## Band gap and density of crystals that contain gallium

We report the band gap and density of 6 crystals that contain gallium, calculated at the PBE level with VASP. The mean atomic mass is set by the formula, not by the calculations.

```
crystal	structure	band gap (eV)	mean atomic mass (u)	density (g/cm³)
LuAlGaInO6	Cm	2.241	48.25	6.8
Y2Sc3Ga2N7	Imm2	0.782	39.30	5.4
Ga2In4Sb3As3	Pmn2_1	0.000	99.06	5.3
Ga2B2Sb2AsP	Pm	0.000	63.81	5.2
AlGa3Sb3P	P3m1	0.000	79.05	4.7
AlGaIn2P4	P-4m2	1.136	56.28	4.0
```

The band gap and the mean atomic mass broadly move in opposite directions: where the band gap is larger, the mean atomic mass is mostly lower. Compare LuAlGaInO6 and Y2Sc3Ga2N7: the band gap is larger for LuAlGaInO6 (2.241 eV against 0.782 eV), while the mean atomic mass of LuAlGaInO6 is higher (48.25 u against 39.30 u). The mean band gap comes to 0.000 eV across the 3 crystals that contain antimony, and to 1.386 eV across the others.